### Band gaps of crystals that contain sulfur

We calculated the band gaps of 8 crystals that contain sulfur with RPBE, running the calculations in GPAW 26.7.0. The table gathers the results. The structures used here were relaxed beforehand with PBE, another method. One column needs no calculation at all: the mean atomic mass comes straight from the formula.

| crystal | mean atomic mass (u) | band gap (eV) |
|---|---|---|
| Mg3ZnS4 (Pm-3m) | 33.32 | 0.24 |
| Cr2CdS4 (spinel) | 49.23 | 0.64 |
| Ni4GeS8 (F-43m) | 43.38 | 0.00 |
| Li3LaCS (P3m1) | 33.97 | 1.65 |
| Co3S4 (Fd-3m) | 43.58 | 0.00 |
| Zn3CdS4 (P3m1) | 54.60 | 1.68 |
| Zn4Te2SeS (P4/mmm) | 78.47 | 0.00 |
| WS3 (P4/ncc) | 70.00 | 0.99 |

It is worth checking whether mean atomic mass and band gap are related. In this table they show no clear connection. A close match in mean atomic mass does not mean a close match in band gap. With 33.32 u and 33.97 u, Mg3ZnS4 and Li3LaCS are nearly equal in mean atomic mass, yet their band gap is 0.24 eV and 1.65 eV.